**Mean nearest-neighbour distance and surface energy for a set of films that contain nitrogen**

The table lists 10 films that contain nitrogen with their mean nearest-neighbour distance and surface energy. All values were calculated with PBEsol in VASP.

| crystal | crystal structure | film | mean nearest-neighbour distance (Å) | surface energy (J/m²) |
|---|---|---|---|---|
| Hf3C2N(110) | I4/mmm | 9.1 Å | 2.2144 | 1.83 |
| Hf2CN(010) | Pmmn | 4.5 Å | 2.1872 | 2.01 |
| MgAgN(010) | Pnma | 7.1 Å | 2.1735 | 1.22 |
| Sc5InN6(100) | C2/m | 9.5 Å | 2.1235 | 2.77 |
| ZrTi2N3(001) | Immm | 4.6 Å | 2.1124 | 3.20 |
| Sc3Ga2N5(001) | C2/m | 4.9 Å | 2.0085 | 1.98 |
| RuAsN(100) | Pmn2_1 | 5.7 Å | 1.9138 | 1.54 |
| Ga3AlN4(010) | Cm | 7.9 Å | 1.8742 | 2.01 |
| AlWN2(11-20) | P3m1 | 5.9 Å | 1.8726 | 1.52 |
| Ge2N2O(010) | Cmc2_1 | 8.7 Å | 1.7705 | 1.61 |

The surface energy does not follow the mean nearest-neighbour distance in any clear way here. Hf3C2N(110) has the largest mean nearest-neighbour distance in the table, 2.2144 Å. Ge2N2O(010) has the smallest, 1.7705 Å.